Table 1 gives calculated values of band gaps for 16 crystals that contain cadmium. The calculations used WC and were run in Quantum ESPRESSO. All calculations start from structures that had been relaxed with r2SCAN. Mean atomic masses are fixed by the composition. They do not depend on the calculations.

```
crystal,mean atomic mass (u),band gap (eV)
MgZn2CdTe4 (Cm),97.23,1.12
CsCdF3 (cubic perovskite),60.46,3.21
Mg2Cd2HgSe5 (C2),86.89,0.85
Mg2Cd2HgTe5 (C2),111.20,0.93
SrCd2Bi2 (P-3m1),146.08,0.00
Na2CdSiO4 (C222_1),31.31,2.43
Zn2Cd2SeS3 (R3m),66.34,0.35
Cd4Hg2TeSe5 (P3m1),114.44,0.00
Cd2TeS (P-4m2),96.12,0.34
Mg2Cd2Te3Se (Cm),91.90,1.13
CdHg4Te5 (I-4m2),155.28,0.00
CdAg (CsCl type),110.14,0.00
Cd2HgTe2S (Imm2),118.78,0.00
Cd3Te2Se (P-3m1),111.90,0.00
In2CdGeAs4 (I-42m),89.30,0.00
CdGeP2 (I-42d),61.75,0.69
```

In most cases, a higher mean atomic mass goes with a smaller band gap. One exception concerns Mg2Cd2HgTe5 and In2CdGeAs4. Of the two, Mg2Cd2HgTe5 has the higher mean atomic mass, at 111.20 u compared with 89.30 u. Its band gap of 0.93 eV is nevertheless larger than the 0.00 eV found for In2CdGeAs4. The tendency also fails for MgZn2CdTe4 and Zn2Cd2SeS3. Of the two, MgZn2CdTe4 has the higher mean atomic mass, at 97.23 u, while Zn2Cd2SeS3 has 66.34 u. The band gap of MgZn2CdTe4, at 1.12 eV, is larger than that of Zn2Cd2SeS3, at 0.35 eV.